**Crystals of space group P-3m1 that contain arsenic: density and lattice parameter a**

Below are density and lattice parameter a for 7 crystals of space group P-3m1 that contain arsenic. They come from calculations with LDA, carried out in CP2K. The mean atomic mass is not a calculated result. It follows directly from the formula.

| crystal | density (g/cm³) | mean atomic mass (u) | a (Å) |
|---|---|---|---|
| ScB2As3 | 5.273 | 49 | 3.33 |
| InB2As3 | 5.972 | 60 | 3.34 |
| B2SbAs3 | 5.914 | 61 | 3.33 |
| CaZn2As2 | 5.391 | 64 | 4.09 |
| BSbAs2 | 6.312 | 71 | 3.54 |
| CaCd2As2 | 6.031 | 83 | 4.34 |
| Ge2As2Te5 | 6.508 | 104 | 4.09 |

Averaged over the 4 crystals that contain boron, the lattice parameter a is 3.38 Å. For the rest it is 4.17 Å. On the whole, the lattice parameter a rises with the mean atomic mass: where the mean atomic mass is higher, the lattice parameter a is mostly larger too. Compare B2SbAs3 and InB2As3: mean atomic mass 61 u and 60 u, lattice parameter a 3.33 Å and 3.34 Å. Here the crystal with the higher mean atomic mass has the smaller lattice parameter a, against the trend.